## Calculated Poisson's ratio and Young's modulus of crystals that contain nickel

SevenNet-0 calculations performed in SevenNet 0.13.0 provide the Poisson's ratio and Young's modulus of the 7 crystals that contain nickel collected here.

```
crystal            Poisson's ratio  Young's modulus (GPa)
FeCo2Ni (P4mm)                0.33                  181.1
Ni2PdPt (Pmm2)                0.40                  132.8
MnFeCo3Ni3 (R-3m)             0.34                  124.6
MnGaNiRh (Pmmm)               0.37                  106.0
AlNi (CsCl type)              0.40                   99.1
CoNiRu2Si4 (Cmmm)             0.42                   87.4
NiAs2 (Pa-3)                  0.40                   65.6
```

No crystal in the table exceeds the Young's modulus of FeCo2Ni (181.1 GPa), and none falls below that of NiAs2 (65.6 GPa). Poisson's ratio and Young's modulus are negatively correlated in this set: crystals whose Poisson's ratio is higher mostly have a lower Young's modulus. One exception concerns Ni2PdPt and MnGaNiRh. The Poisson's ratio is higher for Ni2PdPt (0.40) than for MnGaNiRh (0.37), whereas the Young's modulus is higher for Ni2PdPt (132.8 GPa) than for MnGaNiRh (106.0 GPa).